This table shows the lattice parameter b, density, lattice parameter c and mean nearest-neighbour distance of 8 crystals of space group C2/m that contain molybdenum. None of the values is measured: all were calculated in CP2K 2026.2 with LDA.

```json
[
  {"crystal": "ZrTiMo2C4", "b (Å)": 3.068, "density (g/cm³)": 7.5, "c (Å)": 5.384, "mean nearest-neighbour distance (Å)": 2.1309},
  {"crystal": "Mo2SeS3", "b (Å)": 3.163, "density (g/cm³)": 5.8, "c (Å)": 5.473, "mean nearest-neighbour distance (Å)": 2.4032},
  {"crystal": "MoSeS", "b (Å)": 3.196, "density (g/cm³)": 6.2, "c (Å)": 5.524, "mean nearest-neighbour distance (Å)": 2.4246},
  {"crystal": "MoTeSe", "b (Å)": 3.391, "density (g/cm³)": 7.5, "c (Å)": 5.853, "mean nearest-neighbour distance (Å)": 2.5738},
  {"crystal": "CrMoB8", "b (Å)": 2.873, "density (g/cm³)": 5.1, "c (Å)": 7.349, "mean nearest-neighbour distance (Å)": 1.8087},
  {"crystal": "MoP2", "b (Å)": 3.125, "density (g/cm³)": 6.2, "c (Å)": 7.418, "mean nearest-neighbour distance (Å)": 2.3704},
  {"crystal": "MoAs2", "b (Å)": 3.262, "density (g/cm³)": 8.4, "c (Å)": 7.638, "mean nearest-neighbour distance (Å)": 2.5170},
  {"crystal": "Al6FeMo", "b (Å)": 3.586, "density (g/cm³)": 4.8, "c (Å)": 7.694, "mean nearest-neighbour distance (Å)": 2.6067}
]
```

If we sort the crystals by lattice parameter b, we get exactly the same order as when we sort them by mean nearest-neighbour distance, with no exception. The lattice parameter b ranges from 2.873 Å for CrMoB8 to 3.586 Å for Al6FeMo.